**Computed formation energy, volume per atom and density for crystals of space group Cm that contain carbon**

The following table holds formation energy, volume per atom and density of 12 crystals of space group Cm that contain carbon, as computed with PET-OMat-S in UPET. The column of mean atomic mass comes from the chemical formula alone.

```
crystal     formation energy (eV/atom)  mean atomic mass (u)  volume per atom (Å³)  density (g/cm³)
SiC11                            0.291                    13                   6.5             3.41
Ta2CrW3C6                       −0.153                    86                  10.5            13.65
Zr2Hf3C4N                       −1.184                    78                  12.6            10.30
TaMo3CN                         −0.287                    82                  12.6            10.83
Si3Pb2C5                         0.554                    56                  13.3             6.96
SiGe5C4                          0.369                    44                  13.5             5.39
Si7SnC4                          0.352                    30                  13.9             3.61
HfNbC                           −0.587                    94                  15.3            10.24
Si7Ge2SnC2                       0.283                    40                  18.0             3.73
GeSn6C5                          0.755                    70                  18.3             6.40
Si4GeSn7C4                       0.214                    66                  19.0             5.82
SiGe8SnC2                        0.341                    63                  20.1             5.16
```

We see a general tendency for a higher mean atomic mass to go with a higher density. HfNbC and TaMo3CN do not fit the tendency. With the higher mean atomic mass (94 u against 82 u), HfNbC still has the lower density (10.24 g/cm³ against 10.83 g/cm³). The comparison of HfNbC and TaMo3CN follows from the volumes. The atoms of HfNbC occupy 15.3 Å³ each, those of TaMo3CN only 12.6 Å³. With density given by mean atomic mass over volume per atom, HfNbC ends up less dense even though its atoms are heavier. The 7 crystals that contain silicon have a mean density of 4.87 g/cm³. The others average 10.28 g/cm³. Whether each of these crystals can actually be made does not follow from the calculations, and some are known only on paper.